## Density of states near the Fermi level and net spin moment per atom for a set of films with (100) faces

The following table summarises the density of states near the Fermi level and net spin moment per atom obtained so far for 6 films with (100) faces. Every value comes from a calculation with LDA, run in GPAW 26.7.0. The geometries entering these calculations come from an earlier relaxation with PBEsol.

| crystal | crystal structure | film | DOS within 0.2 eV of the Fermi level (states/eV per atom) | net moment per atom (μB) |
|---|---|---|---|---|
| CaFe2As2(100) | I4/mmm | 7.9 Å | 0.9 | 0.409 |
| Fe2TeSe(100) | Pmmn | 3.9 Å | 1.0 | 0.493 |
| Ni2Pd(100) | Immm | 6.5 Å | 1.9 | 0.581 |
| LiMnAs(100) | P4/nmm | 9.6 Å | 0.6 | 0.674 |
| Mo2SeO3(100) | – | 9 Å, Se at the surface | 0.7 | 0.190 |
| AlFe2B2(100) | Cmmm | 5.8 Å | 0.9 | 0.308 |

No consistent trend links the net spin moment per atom to the density of states near the Fermi level across these crystals.